Calculations with LDA, performed in CP2K, provide the maximum zone-centre phonon frequency without LO shift and Debye temperature of the 8 crystals that contain germanium shown below.

<table>
<tr><th>crystal</th><th>structure</th><th>max. phonon at Γ, no LO shift (cm⁻¹)</th><th>elastic Debye temperature (K)</th></tr>
<tr><td>Ge2Sn4Te3Se3</td><td>P2/m</td><td>173.8</td><td>267</td></tr>
<tr><td>CoGe</td><td>CsCl type</td><td>178.3</td><td>275</td></tr>
<tr><td>Ge3Se2S</td><td>Immm</td><td>191.7</td><td>378</td></tr>
<tr><td>GeSn</td><td>wurtzite</td><td>240.4</td><td>277</td></tr>
<tr><td>SiGeSn2</td><td>P-4m2</td><td>349.3</td><td>308</td></tr>
<tr><td>Si5Ge3</td><td>Amm2</td><td>489.1</td><td>425</td></tr>
<tr><td>Ge5C3</td><td>P-43m</td><td>625.5</td><td>596</td></tr>
<tr><td>Si2Ge2SnC</td><td>Imm2</td><td>792.6</td><td>468</td></tr>
</table>

Among these crystals, Si2Ge2SnC shows the highest maximum zone-centre phonon frequency without LO shift (792.6 cm⁻¹), while Ge2Sn4Te3Se3 shows the lowest (173.8 cm⁻¹). A higher Debye temperature tends to go with a higher maximum zone-centre phonon frequency without LO shift, although the relation is not strict. Against this tendency, the maximum zone-centre phonon frequency without LO shift of Ge3Se2S is lower than that of GeSn, 191.7 cm⁻¹ as opposed to 240.4 cm⁻¹, even though Ge3Se2S has the higher Debye temperature of the two (378 K as opposed to 277 K).